The table below lists the elastic constant C12, elastic constant C11 and mean nearest-neighbour distance of 14 crystals of space group P3m1, all calculated with PET-OMAD-S+D3(BJ) in UPET 0.3.1.

| crystal | C12 (GPa) | C11 (GPa) | mean nearest-neighbour distance (Å) |
|---|---|---|---|
| ScGa5N6 | 124.7 | 303 | 1.95 |
| Ga5In3N8 | 114.4 | 262 | 1.98 |
| Zn2BrN | 73.3 | 140 | 2.06 |
| Sc2Al3GaN6 | 125.0 | 492 | 2.08 |
| MgBeHgS3 | 51.1 | 89 | 2.25 |
| Zn4SeS3 | 61.6 | 123 | 2.31 |
| MgZn2SeS2 | 51.1 | 108 | 2.33 |
| MgZnHgS3 | 53.2 | 96 | 2.37 |
| W4TeS7 | 62.6 | 242 | 2.42 |
| AlGaIn4P6 | 57.0 | 118 | 2.43 |
| Zn2Cd4Se3S3 | 51.7 | 85 | 2.45 |
| AlIn2AsP2 | 49.9 | 116 | 2.47 |
| In2AsP | 51.0 | 102 | 2.55 |
| Cd2PI | 44.0 | 74 | 2.56 |

Sc2Al3GaN6 has the highest elastic constant C11 in the table at 492 GPa, while Cd2PI has the lowest at 74 GPa. There is a general tendency for the elastic constant C11 to be higher where the elastic constant C12 is higher, with some exceptions. The trend breaks for Zn2Cd4Se3S3 relative to AlIn2AsP2, where a higher elastic constant C12 (51.7 GPa rather than 49.9 GPa) comes with an elastic constant C11 that is lower, namely 85 GPa rather than 116 GPa. Likewise, the elastic constant C12 of MgZnHgS3 is higher than that of MgZn2SeS2 (53.2 GPa compared with 51.1 GPa), although its elastic constant C11 (96 GPa) is lower than the 108 GPa found for MgZn2SeS2. Averaged over the 4 entries that contain nitrogen, the elastic constant C11 is 299 GPa, while the remaining crystals average 115 GPa. ScGa5N6 and Sc2Al3GaN6 are close in elastic constant C12 (124.7 GPa compared with 125.0 GPa) while their elastic constant C11 values, 303 GPa and 492 GPa, are well apart.